### Density of states near the Fermi level, formation energy, density and mean nearest-neighbour distance of crystals of space group R-3m that contain ruthenium

I ran PBE calculations in VASP for 16 crystals of space group R-3m that contain ruthenium, and the table collects the resulting density of states near the Fermi level, formation energy, density and mean nearest-neighbour distance.

```
crystal     DOS within 0.2 eV of the Fermi level (states/eV per atom)  formation energy (eV/atom)  density (g/cm³)  mean nearest-neighbour distance (Å)
Ti2NbAlRu4                                                        0.2                       -0.69            8.742                                2.636
Hf3RuN4                                                           0.2                       -1.22           12.904                                2.220
CoRuSi4                                                           0.3                       -0.36            5.398                                2.324
NiRuSi4                                                           0.3                       -0.33            5.264                                2.375
Co2NiRuSi4                                                        0.4                       -0.41            7.081                                2.420
Al4AgRhRu2                                                        0.4                       -0.62            7.701                                2.575
Al4Ni2RhRu                                                        0.5                       -0.75            6.913                                2.547
IrRuSi4                                                           0.5                       -0.37            7.266                                2.459
Al4Ni2IrRu                                                        0.5                       -0.73            8.297                                2.553
Al4Ni2PtRu                                                        0.6                       -0.74            8.189                                2.540
RuMoN2                                                            0.7                        0.33            9.383                                2.151
TaNbMn2Ru4                                                        0.8                       -0.21           11.009                                2.681
Y4MgScRu2                                                         1.0                       -0.09            5.711                                3.062
Ru2N                                                              1.1                        0.54           10.714                                2.138
Ru3W2                                                             1.2                        0.16           15.000                                2.745
CoRu4                                                             1.3                        0.15           11.544                                2.628
```

Averaged over the 4 entries that contain silicon, the density of states near the Fermi level is 0.4 states/eV per atom, compared with 0.7 states/eV per atom for the remaining ones. If you compare densities of states near the Fermi level and formation energies, the crystals with the higher densities of states near the Fermi level mostly also have the higher formation energies. An example that does not fit is Al4Ni2PtRu against NiRuSi4: 0.6 states/eV per atom against 0.3 states/eV per atom in density of states near the Fermi level, but -0.74 eV/atom against -0.33 eV/atom in formation energy, so the formation energy of Al4Ni2PtRu is lower.